Crystals that contain bismuth: calculated mean nearest-neighbour distance and density

We calculated the mean nearest-neighbour distance and density of 16 crystals that contain bismuth with PBE in Quantum ESPRESSO. The table gives the values. No calculation was needed for the mean atomic mass, which followed from the formula.

| crystal | structure | mean nearest-neighbour distance (Å) | mean atomic mass (u) | density (g/cm³) |
|---|---|---|---|---|
| Mn2BiSbO6 | R3 | 2.03 | 54 | 6.998 |
| TiZnBi2O6 | Amm2 | 1.94 | 63 | 6.697 |
| BiF3 | Pnma | 2.33 | 66 | 7.420 |
| GaBiN2 | R-3m | 2.30 | 77 | 9.539 |
| GaBiAsP | P3m1 | 2.55 | 96 | 5.583 |
| Y2BiAs | P4/mmm | 3.05 | 115 | 6.783 |
| Ga2BiSb | R3m | 2.72 | 118 | 6.175 |
| Al3GaBi4 | P-43m | 2.79 | 123 | 6.125 |
| FeBi | Cmcm | 2.76 | 132 | 10.607 |
| In2Bi | cubic Laves | 3.34 | 146 | 8.173 |
| GaInBi2 | P3m1 | 2.84 | 151 | 6.813 |
| Sn3Bi2 | Pn-3m | 3.17 | 155 | 6.551 |
| InBi | wurtzite | 2.96 | 162 | 6.712 |
| BiSb | R3m | 3.03 | 165 | 8.024 |
| LuBi | rock salt | 3.11 | 192 | 10.609 |
| PtBi4 | P4/nbm | 2.95 | 206 | 11.876 |

In this set, the mean nearest-neighbour distance was largest for In2Bi, with 3.34 Å, and smallest for TiZnBi2O6, with 1.94 Å. On the whole, the mean nearest-neighbour distance was larger where the mean atomic mass was higher, although the tendency was not strict.

The tendency did not hold for PtBi4 and In2Bi. Although the mean atomic mass of PtBi4 was higher (206 u, compared with 146 u), its mean nearest-neighbour distance came out smaller (2.95 Å, compared with 3.34 Å). A further deviation appeared when GaInBi2 was compared with Y2BiAs. The mean nearest-neighbour distance of GaInBi2 came out smaller (2.84 Å against 3.05 Å), although GaInBi2 had the higher mean atomic mass (151 u against 115 u).